The following table gives calculated values for 9 crystals with the rock-salt structure: the elastic constant C44, lattice parameter a and formation energy, obtained with WC in Quantum ESPRESSO.

| crystal | C44 (GPa) | a (Å) | formation energy (eV/atom) |
|---|---|---|---|
| TiN | 170.5 | 4.212 | -1.9456 |
| GaN | 212.8 | 4.231 | -0.1422 |
| TaC | 179.6 | 4.449 | -0.6883 |
| NbC | 171.8 | 4.460 | -0.6383 |
| ScN | 170.7 | 4.472 | -2.1207 |
| InN | 123.8 | 4.649 | 0.1419 |
| ScS | 36.0 | 5.155 | -2.0235 |
| GeSe | 32.5 | 5.569 | -0.2497 |
| LaS | 23.6 | 5.820 | -2.2447 |

Crystals with a larger lattice parameter a tend to have a lower elastic constant C44, though not without exception. Compare TaC with TiN: the lattice parameter a is larger for TaC (4.449 Å) than for TiN (4.212 Å), while the elastic constant C44 of TaC (179.6 GPa) is higher than that of TiN (170.5 GPa). This is an exception to the tendency.